The Debye temperature, elastic constant C13 and density shown below were not measured but calculated, with PBEsol in GPAW, for 16 crystals of three elements.

| crystal | structure | elastic Debye temperature (K) | C13 (GPa) | density (g/cm³) |
|---|---|---|---|---|
| TaAlCo2 | P4/mmm | 436 | 164.65 | 10.782 |
| Al2CuRh | P4/mmm | 449 | 141.63 | 6.957 |
| CdGeN2 | I-42d | 457 | 138.01 | 6.783 |
| Al3PN2 | I-4m2 | 688 | 124.59 | 2.925 |
| InAg2Au | P-3m1 | 179 | 86.65 | 12.009 |
| TaNbGa6 | P4/mmm | 424 | 65.50 | 9.246 |
| In3SbP2 | I-4m2 | 249 | 45.08 | 5.210 |
| MgSnAs2 | I-42d | 244 | 42.25 | 4.421 |
| MgZnSe2 | P3m1 | 245 | 36.79 | 4.239 |
| MgZn2Se3 | P3m1 | 256 | 36.72 | 4.601 |
| MgZnSe2 | P-6m2 | 233 | 35.54 | 4.444 |
| Li6BiAs | P4/mmm | 335 | 26.67 | 4.118 |
| MgPbS2 | P4/mmm | 306 | 21.28 | 5.538 |
| KTlI2 | P-3m1 | 104 | 12.30 | 4.911 |
| CsGaF4 | I-4m2 | 177 | 12.11 | 3.867 |
| CsAlF4 | I-4m2 | 176 | 11.95 | 3.389 |

Of all the crystals listed, Al3PN2 has the highest Debye temperature (688 K) and KTlI2 the lowest (104 K). As a rule of thumb for this table, a higher Debye temperature mostly comes with a higher elastic constant C13, even if not every pair of crystals follows it.

The comparison of Li6BiAs with InAg2Au goes against the trend. Although Li6BiAs has the higher Debye temperature of the two, 335 K rather than 179 K, its elastic constant C13 is lower: 26.67 GPa against 86.65 GPa. The tendency also fails for MgPbS2 compared with MgSnAs2. Here MgPbS2 is the crystal with the higher Debye temperature (306 K versus 244 K), and still its elastic constant C13 is lower, since it comes to 21.28 GPa, whereas MgSnAs2 has 42.25 GPa. Among the crystals listed, 4 contain aluminium. Their Debye temperature averages 437 K, compared with 267 K for the others. The Debye temperature of InAg2Au (179 K) is almost equal to that of CsGaF4 (177 K), and yet their values of elastic constant C13 are clearly apart: 86.65 GPa for InAg2Au and 12.11 GPa for CsGaF4.